## Mean nearest-neighbour distance and surface energy of films that contain niobium

This table covers 15 films that contain niobium. The columns give mean nearest-neighbour distance and surface energy, calculated with PET-OMat-S in UPET.

| crystal | crystal structure | film | mean nearest-neighbour distance (Å) | surface energy (J/m²) |
|---|---|---|---|---|
| Hf3NbC4(11-20) | R-3m | 6.5 Å | 2.1244 | 3.16 |
| NbMnO4(100) | I-4m2 | 3.9 Å | 1.8825 | 0.29 |
| Nb4Sn3(101) | I4/mmm | 7.0 Å | 2.7753 | 1.53 |
| Nb2CN(11-20) | P3m1 | 4.9 Å | 2.0269 | 1.33 |
| Nb2WMo2(0001) | R-3m | 4.6 Å | 2.5518 | 3.04 |
| NbC(001) | rock salt | 11.2 Å | 2.1767 | 1.11 |
| Ti3Nb2N5(001) | Immm | 7.6 Å | 2.0998 | 2.17 |
| Nb2Cu3O8(010) | P-1 | 9.6 Å | 1.8819 | 1.81 |
| TiNb2C3(010) | Immm | 8.9 Å | 2.1509 | 1.26 |
| NbW(100) | Cmmm | 11.2 Å | 2.7279 | 3.06 |
| NbCrW2P2(110) | P4mm | 4.5 Å | 2.4060 | 1.76 |
| TiTa3NbC5(010) | Imm2 | 8.9 Å | 2.1521 | 1.24 |
| ZrNbCN(110) | P4/mmm | 9.0 Å | 2.1841 | 1.14 |
| NbN(11-20) | NiAs type | 4.5 Å | 2.0548 | 2.21 |
| Hf2NbVN4(010) | Cm | 7.8 Å | 2.0701 | 2.30 |

Nb4Sn3(101) has the largest mean nearest-neighbour distance in the table, 2.7753 Å. The smallest mean nearest-neighbour distance belongs to Nb2Cu3O8(010), with 1.8819 Å. The surface energy varies without clear relation to the mean nearest-neighbour distance.